For 18 crystals that contain sulfur, the density and volume per atom were calculated with PBE using the unnamed plane-wave code and are given below. The column of mean atomic mass is derived from the formula alone.

```
crystal,density (g/cm³),mean atomic mass (u),volume per atom (Å³)
RbTlS (Immm),3.86,107.30,46.2
In7S (P-3m1),5.89,104.47,29.5
Sb3S5 (P-3m1),3.94,65.70,27.7
PbS (WC type),7.24,119.63,27.4
Sn4Se3S (Pm-3m),5.68,92.98,27.2
In2S (P6/mmm),5.51,87.23,26.3
ZnCdSe4S2 (Cmmm),4.65,69.72,24.9
SiGeTe2S2 (I4/mmm),5.01,70.01,23.2
MgCdS4 (P4/mmm),3.17,44.16,23.2
TaInS3 (cubic perovskite),5.73,78.39,22.7
Sr2SO (R-3m),4.16,55.82,22.3
TeS2 (I4/mcm),4.87,63.91,21.8
AgRuS2 (P-4m2),5.42,68.27,20.9
Na2S (P6_3/mmc),2.07,26.01,20.8
LiHgS (P4/nmm),6.53,79.86,20.3
BeS (P4_2/ncm),2.00,20.54,17.0
Be3CdS4 (Pmn2_1),3.29,33.46,16.9
Ti3S2 (R-3m),4.32,41.54,16.0
```

Among these crystals, the volume per atom of RbTlS is largest, at 46.2 Å³. That of Ti3S2 is smallest, at 16.0 Å³. Crystals with a larger volume per atom tend to have a higher mean atomic mass as well. MgCdS4 departs from this trend: its volume per atom of 23.2 Å³ exceeds the 20.3 Å³ of LiHgS, yet its mean atomic mass of 44.16 u is lower than the 79.86 u of LiHgS. AgRuS2 (volume per atom 20.9 Å³, mean atomic mass 68.27 u) and Na2S (volume per atom 20.8 Å³, mean atomic mass 26.01 u) match in volume per atom but not in mean atomic mass.